For 16 films that contain arsenic we calculated the surface energy and mean nearest-neighbour distance with PET-OMat-S in UPET 0.3.1, and the table collects those values.

<table>
<tr><th>crystal</th><th>crystal structure</th><th>film</th><th>surface energy (J/m²)</th><th>mean nearest-neighbour distance (Å)</th></tr>
<tr><td>NiAs(11-20)</td><td>NiAs type</td><td>7.2 Å</td><td>0.97</td><td>2.350</td></tr>
<tr><td>SrNiCuAs2(100)</td><td>I-4m2</td><td>6.2 Å</td><td>0.80</td><td>2.522</td></tr>
<tr><td>Al3As2P(11-20)</td><td>P3m1</td><td>10.0 Å</td><td>0.75</td><td>2.406</td></tr>
<tr><td>Ga3In2As5(100)</td><td>C2</td><td>4.6 Å</td><td>0.75</td><td>2.609</td></tr>
<tr><td>Al2GaAs3(100)</td><td>I-4m2</td><td>8.0 Å</td><td>0.66</td><td>2.462</td></tr>
<tr><td>Al2InAs3(100)</td><td>I-4m2</td><td>8.2 Å</td><td>0.60</td><td>2.499</td></tr>
<tr><td>In5AsP4(11-20)</td><td>R3m</td><td>6.4 Å</td><td>0.58</td><td>2.572</td></tr>
<tr><td>GaInAsP(010)</td><td>Pm</td><td>6.1 Å</td><td>0.57</td><td>2.446</td></tr>
<tr><td>NiAs2(110)</td><td>fluorite</td><td>8.3 Å</td><td>0.53</td><td>2.429</td></tr>
<tr><td>Al5Sb4As(11-20)</td><td>R3m</td><td>8.6 Å</td><td>0.53</td><td>2.616</td></tr>
<tr><td>In5As2P3(11-20)</td><td>R3m</td><td>8.4 Å</td><td>0.50</td><td>2.580</td></tr>
<tr><td>In2AsP(11-20)</td><td>R3m</td><td>8.5 Å</td><td>0.49</td><td>2.586</td></tr>
<tr><td>Al2In3AsP4(11-20)</td><td>R3m</td><td>4.0 Å</td><td>0.49</td><td>2.412</td></tr>
<tr><td>InAs(110)</td><td>zinc blende</td><td>8.7 Å</td><td>0.45</td><td>2.663</td></tr>
<tr><td>LaAsO3(001)</td><td>P2_1/m</td><td>18.2 Å</td><td>0.43</td><td>1.943</td></tr>
<tr><td>AlAs(001)</td><td>rock salt</td><td>13.1 Å</td><td>0.37</td><td>2.578</td></tr>
</table>

Knowing the mean nearest-neighbour distance of a crystal in this table doesn't really tell you much about its surface energy. For Al3As2P(11-20) and Al2In3AsP4(11-20) the mean nearest-neighbour distance hardly differs (2.406 Å and 2.412 Å), while the surface energy clearly does (0.75 J/m² and 0.49 J/m²).